The following table gives calculated densities of states near the Fermi level for 13 crystals of space group P6_3/mmc. The calculations used r2SCAN+rVV10 as implemented in VASP 6.6.1. The calculations start from structures that had already been relaxed with r2SCAN. Mean atomic masses in the table follow from the formulas and are not outputs of the calculations.

```
crystal  DOS within 0.2 eV of the Fermi level (states/eV per atom)  mean atomic mass (u)
MoB2                                                         0.182                  39.2
Sc3Al                                                        1.450                  40.5
Co2Si                                                        0.749                  48.7
RbCuCl3                                                      0.614                  51.1
Zr2AlC                                                       0.305                  55.4
ReB2                                                         0.193                  69.3
ZnReN2                                                       0.259                  69.9
Zr2InC                                                       0.258                  77.3
MoAs                                                         0.453                  85.4
Ti3Pb                                                        1.109                  87.7
ScCd3                                                        0.553                  95.5
Sn                                                           0.025                 118.7
CsTaTe3                                                      0.345                 139.3
```

Of all entries, the highest density of states near the Fermi level belongs to Sc3Al (1.450 states/eV per atom) and the lowest density of states near the Fermi level to Sn (0.025 states/eV per atom). Knowing the density of states near the Fermi level of one of these crystals gives little indication of its mean atomic mass.